I used VASP with MS2 to calculate the band gaps of 10 crystals of space group P3m1. The table collects the results. Before the calculations, the crystal structures had been relaxed with PBE. The mean atomic mass is listed for reference and follows from the formula alone.

\begin{tabular}{lrr}
\hline
crystal & band gap (eV) & mean atomic mass (u) \\
\hline
GaAlN2 & 2.678 & 31.2 \\
Zn2SeS & 1.760 & 60.4 \\
Mg2Mn4SeS5 & 1.109 & 42.3 \\
Cd2SeS & 1.037 & 84.0 \\
ScGaInN3 & 0.859 & 45.3 \\
Si8Ge3Sn & 0.348 & 46.8 \\
Bi8Se3S & 0.000 & 161.7 \\
InCoAu2Sn & 0.000 & 137.3 \\
CdSnSbN & 0.000 & 91.7 \\
Hg2SeS & 0.000 & 128.1 \\
\hline
\end{tabular}

In most pairs of crystals, the one with the higher mean atomic mass has the smaller band gap. I note Zn2SeS and ScGaInN3 as one departure from the rule. The mean atomic mass of Zn2SeS (60.4 u) is higher than that of ScGaInN3 (45.3 u), and still its band gap, 1.760 eV, is larger than 0.859 eV. The same break occurs between Cd2SeS and Si8Ge3Sn, too. In my data Cd2SeS has a mean atomic mass of 84.0 u and Si8Ge3Sn one of 46.8 u, so the mean atomic mass of Cd2SeS is higher. Even so, the band gap of Cd2SeS comes out at 1.037 eV, which is larger than the 0.348 eV of Si8Ge3Sn. For the crystals that contain tin, 3 in all, the band gap averages 0.116 eV, while the others average 1.063 eV.